Computed band gaps of selected crystals that contain hafnium

This table collects calculated band gaps for 8 crystals that contain hafnium. The calculations were carried out in VASP 6.6.1 with HSE06. Prior to the calculations reported here, each structure was relaxed with r2SCAN. It should be said that the mean atomic mass is taken from the formula and is not an output of the calculations.

```
crystal	structure	mean atomic mass (u)	band gap (eV)
HfTiO	P2/m	80.8	0.0
HfBe2	P6/mmm	65.5	0.0
Hf5Si3	P6_3/mcm	122.1	0.0
HfSnO4	P4/mmm	60.2	2.3
Ba3Hf2TiO9	P4/mmm	64.1	3.2
Hf3SnO8	Immm	65.2	4.4
BaHfAs2O8	P-3m1	49.5	5.8
CaHf2O5	Cmcm	59.6	6.5
```

The data suggest that the mean atomic mass tends to decrease as the band gap increases, even if not every crystal follows this. Hf3SnO8 and HfSnO4 are a case where the tendency fails, since Hf3SnO8 has the larger band gap (4.4 eV compared with 2.3 eV) but a mean atomic mass that is higher (65.2 u compared with 60.2 u).